Shear modulus, mean nearest-neighbour distance and minimum optical phonon frequency for crystals of four elements

Calculated values of shear modulus, mean nearest-neighbour distance and minimum optical phonon frequency are reported here for 11 crystals of four elements. They were obtained with UPET at the PET-OMat-S+D3(BJ) level.

| crystal | structure | shear modulus (GPa) | mean nearest-neighbour distance (Å) | min. optical phonon at Γ (cm⁻¹) |
|---|---|---|---|---|
| Y2ScAlN4 | C2/m | 112.55 | 2.241 | 109 |
| YSc2GaN4 | Cm | 100.96 | 2.171 | 111 |
| ScGaInN3 | P3m1 | 95.77 | 2.212 | 108 |
| Al2InSbP2 | Imm2 | 30.51 | 2.442 | 58 |
| ScAsTeSe2 | R3m | 29.14 | 2.716 | 54 |
| ZrHfSnS6 | P3m1 | 26.88 | 2.558 | 25 |
| TiPtSnSe6 | Cm | 23.97 | 2.555 | 61 |
| V2Sn2SeS7 | P3m1 | 22.64 | 2.477 | 20 |
| LuTlPI | R3m | 21.17 | 2.863 | 52 |
| Sb4Te4SeS | Pm | 18.77 | 2.884 | 43 |
| Mg4Te2SeS | Pm | 12.13 | 2.556 | 30 |

The values of shear modulus span the interval between 12.13 GPa, for Mg4Te2SeS, and 112.55 GPa, for Y2ScAlN4. The minimum optical phonon frequency and the shear modulus are positively correlated in this set, in that a higher minimum optical phonon frequency usually goes together with a higher shear modulus. The trend does not hold for LuTlPI and ZrHfSnS6. The minimum optical phonon frequency is higher for LuTlPI (52 cm⁻¹) than for ZrHfSnS6 (25 cm⁻¹), but the shear modulus of LuTlPI, 21.17 GPa, is lower than the 26.88 GPa of ZrHfSnS6. Of the crystals listed, 3 contain nitrogen. Their shear modulus averages 103.09 GPa, whereas the remaining crystals average 23.15 GPa.